# Films with (100) faces: mean nearest-neighbour distance and surface energy

This table covers 11 films with (100) faces. Their mean nearest-neighbour distance and surface energy were calculated in UPET 0.3.1 at the PET-OMat-S level.

```json
[
  {"crystal": "InSb(100)", "crystal structure": "I-4m2", "film": "9.0 Å", "mean nearest-neighbour distance (Å)": 3.005, "surface energy (J/m²)": 0.3},
  {"crystal": "NaMnP(100)", "crystal structure": "P4/nmm", "film": "7.5 Å", "mean nearest-neighbour distance (Å)": 2.506, "surface energy (J/m²)": 0.9},
  {"crystal": "Ti2NiIrGe2(100)", "crystal structure": "Pmn2_1", "film": "3.9 Å", "mean nearest-neighbour distance (Å)": 2.453, "surface energy (J/m²)": 1.7},
  {"crystal": "CaCo2P2(100)", "crystal structure": "I4/mmm", "film": "7.7 Å", "mean nearest-neighbour distance (Å)": 2.289, "surface energy (J/m²)": 1.1},
  {"crystal": "Sc2InN3(100)", "crystal structure": "C2/m", "film": "4.7 Å", "mean nearest-neighbour distance (Å)": 2.168, "surface energy (J/m²)": 2.2},
  {"crystal": "Si3Sn2C(100)", "crystal structure": "Imm2", "film": "11.2 Å", "mean nearest-neighbour distance (Å)": 2.163, "surface energy (J/m²)": 0.5},
  {"crystal": "YCrO3(100)", "crystal structure": "Pnma", "film": "5.5 Å", "mean nearest-neighbour distance (Å)": 1.991, "surface energy (J/m²)": 1.5},
  {"crystal": "GaInO3(100)", "crystal structure": "C2/m", "film": "6.4 Å", "mean nearest-neighbour distance (Å)": 1.936, "surface energy (J/m²)": 0.4},
  {"crystal": "VSnO4(100)", "crystal structure": "Cmmm", "film": "13.0 Å", "mean nearest-neighbour distance (Å)": 1.934, "surface energy (J/m²)": 1.0},
  {"crystal": "TiNbO4(100)", "crystal structure": "Cmmm", "film": "13.4 Å", "mean nearest-neighbour distance (Å)": 1.932, "surface energy (J/m²)": 0.5},
  {"crystal": "RuWO4(100)", "crystal structure": "P-42_1m", "film": "7.1 Å", "mean nearest-neighbour distance (Å)": 1.929, "surface energy (J/m²)": 1.5}
]
```

The highest surface energy in the table belongs to Sc2InN3(100) (2.2 J/m²), the lowest to InSb(100) (0.3 J/m²). For these crystals, knowing the surface energy says little about the mean nearest-neighbour distance.